The table below lists 12 films with (11-20) faces. For each crystal it gives the mean nearest-neighbour distance, band gap, surface energy and density of states near the Fermi level. All values were calculated with PBE in VASP.

\begin{tabular}{lrrrrrr}
\hline
crystal & crystal structure & film & mean nearest-neighbour distance (Å) & band gap (eV) & surface energy (J/m²) & DOS within 0.2 eV of the Fermi level (states/eV per atom) \\
\hline
InAgSn(11-20) & P3m1 & 6.8 Å & 2.87 & 0.00 & 0.3 & 0.5 \\
CoRh(11-20) & WC type & 6.6 Å & 2.48 & 0.00 & 2.3 & 1.3 \\
InPb(11-20) & R-3m & 14.0 Å & 3.32 & 0.00 & 0.3 & 0.5 \\
Ru2N(11-20) & R-3m & 5.5 Å & 1.88 & 0.00 & 0.8 & 0.8 \\
AlCoAg(11-20) & P3m1 & 5.6 Å & 2.45 & 0.00 & 1.1 & 0.9 \\
MoN(11-20) & WC type & 5.7 Å & 2.09 & 0.00 & 1.8 & 0.5 \\
PdTeSe(11-20) & P3m1 & 9.8 Å & 2.53 & 0.00 & 0.5 & 0.3 \\
Al3PtIr(11-20) & P3m1 & 4.2 Å & 2.50 & 0.00 & 1.6 & 0.7 \\
TiS(11-20) & WC type & 11.4 Å & 2.45 & 0.00 & 1.7 & 0.7 \\
PtSb(11-20) & NiAs type & 8.5 Å & 2.69 & 0.00 & 0.6 & 0.4 \\
HfMoCN(11-20) & P3m1 & 4.5 Å & 2.08 & 0.00 & 2.6 & 0.8 \\
AlWCN(11-20) & P3m1 & 7.8 Å & 1.93 & 0.00 & 1.7 & 0.3 \\
\hline
\end{tabular}

There is a tendency in the table. Crystals with a larger mean nearest-neighbour distance generally show a lower surface energy. It holds for most crystals, but not necessarily for all. Be careful with this trend. For CoRh(11-20), the mean nearest-neighbour distance is 2.48 Å and the surface energy is 2.3 J/m². For Ru2N(11-20), the mean nearest-neighbour distance is 1.88 Å and the surface energy is 0.8 J/m². Here the larger mean nearest-neighbour distance comes with a surface energy that is higher. PdTeSe(11-20) and Al3PtIr(11-20) make an instructive pair. The mean nearest-neighbour distance is 2.53 Å for PdTeSe(11-20) and 2.50 Å for Al3PtIr(11-20). The surface energy, however, is 0.5 J/m² for PdTeSe(11-20) and 1.6 J/m² for Al3PtIr(11-20).